Table of shear modulus, Poisson's ratio and elastic constant C33 for crystals of space group P6_3/mmc

The following table holds calculated shear modulus, Poisson's ratio and elastic constant C33 for 16 crystals of space group P6_3/mmc. We run all calculations with SevenNet-0 in SevenNet.

```
crystal    shear modulus (GPa)  Poisson's ratio  C33 (GPa)
Zr2TeC                      66             0.28      268.8
CuInS2                      13             0.39      200.6
Mg4ScAlO7                   57             0.32      237.1
AlAuSe2                     18             0.36      254.9
Zr2GaC                      42             0.34      174.9
GaBiO3                      42             0.37      216.3
V2Mo                        26             0.44      258.7
Zr2TlC                      39             0.33      145.8
Zr2SnC                      44             0.34      200.0
Zr2InC                      41             0.35      175.1
Ti3Al3C5                   117             0.25      322.1
TiMo2N                      41             0.42      332.3
ZrNi2Sb                     32             0.40      211.1
Sc2Zn2O5                    48             0.35      226.5
ZnAl3                       14             0.40       70.0
LaCuO2                      24             0.39      182.2
```

At the top of the range for Poisson's ratio stands V2Mo with 0.44. At the bottom stands Ti3Al3C5 with 0.25. Most crystals that have a higher Poisson's ratio show a lower shear modulus. One departure is seen for TiMo2N, whose Poisson's ratio of 0.42 is higher than the 0.36 of AlAuSe2, while its shear modulus of 41 GPa is higher than the 18 GPa of AlAuSe2. On average, the Poisson's ratio comes to 0.32 for the 6 crystals that contain carbon and to 0.38 for the rest. Along Zr2GaC 0.34, Zr2InC 0.35, Zr2TlC 0.33, where one element moves down its group, the Poisson's ratio goes up at some steps and down at others.